**Crystals that contain zinc compared by density of states near the Fermi level, volume per atom and band gap**

I run LDA calculations in SIESTA for 10 crystals that contain zinc, and the table shows the resulting density of states near the Fermi level, volume per atom and band gap.

| crystal | structure | DOS within 0.2 eV of the Fermi level (states/eV per atom) | volume per atom (Å³) | band gap (eV) |
|---|---|---|---|---|
| ZnSiB2C | Pmn2_1 | 0.115 | 12.0 | 0.0 |
| Zn3SbP | Pmm2 | 0.166 | 20.1 | 0.0 |
| Zn2SnSe3 | Immm | 0.211 | 20.8 | 0.0 |
| ZnS | rock salt | 0.220 | 15.6 | 0.0 |
| Zn3Pd | P-6m2 | 0.298 | 13.4 | 0.0 |
| MgZnAu6 | P4/mmm | 0.306 | 16.3 | 0.0 |
| ZnGa2 | fluorite | 0.323 | 17.5 | 0.0 |
| ZrZnNi4 | F-43m | 0.580 | 12.0 | 0.0 |
| Sc2ZnPd | Heusler | 0.634 | 16.9 | 0.0 |
| V3ZnCu3Pd | P4mm | 0.642 | 12.2 | 0.0 |

I see no clear relation between the density of states near the Fermi level and the volume per atom in this table. Nearly the same density of states near the Fermi level, 0.634 states/eV per atom for Sc2ZnPd and 0.642 states/eV per atom for V3ZnCu3Pd, comes here with clearly different values of volume per atom: 16.9 Å³ and 12.2 Å³. Calculations with LDA usually give band gaps that are smaller than measured.